# Calculated values of work function and mean nearest-neighbour distance for films with (001) faces

The table lists the work function and mean nearest-neighbour distance of 11 films with (001) faces, which we calculate with PBE in the unnamed plane-wave code.

```
crystal        crystal structure                    film  work function (eV)  mean nearest-neighbour distance (Å)
Ni3Sn2(001)                 Pnma                   8.2 Å               4.629                                 2.53
Hf2Cd(001)                I4/mmm                   6.9 Å               4.082                                 3.10
NiSi(001)                   Pnma                   8.4 Å               4.531                                 2.28
WMo(001)                    Imma                   4.5 Å               4.461                                 2.58
Fe(001)                      fcc                   3.5 Å               4.671                                 2.46
MnFeGe2(001)                P2_1                   4.7 Å               4.482                                 2.40
ZrTi2N3(001)                Immm                   9.3 Å               3.353                                 2.10
Ni3Pt2(001)                 C2/m                  12.6 Å               4.779                                 2.53
FeNi(001)                   Cccm                   6.2 Å               4.247                                 2.42
Cr3Te4(001)                 C2/m                   6.1 Å               4.783                                 2.56
InCd2Te3(001)                  –  9 Å, Cd at the surface               4.442                                 3.04
```

The work function is largest for Cr3Te4(001), at 4.783 eV, and smallest for ZrTi2N3(001), at 3.353 eV. For these crystals, the work function tells us little about the mean nearest-neighbour distance: the two show no clear relation. We find nearly the same work function for MnFeGe2(001) and InCd2Te3(001), 4.482 eV and 4.442 eV, while their values of mean nearest-neighbour distance, 2.40 Å and 3.04 Å, differ clearly.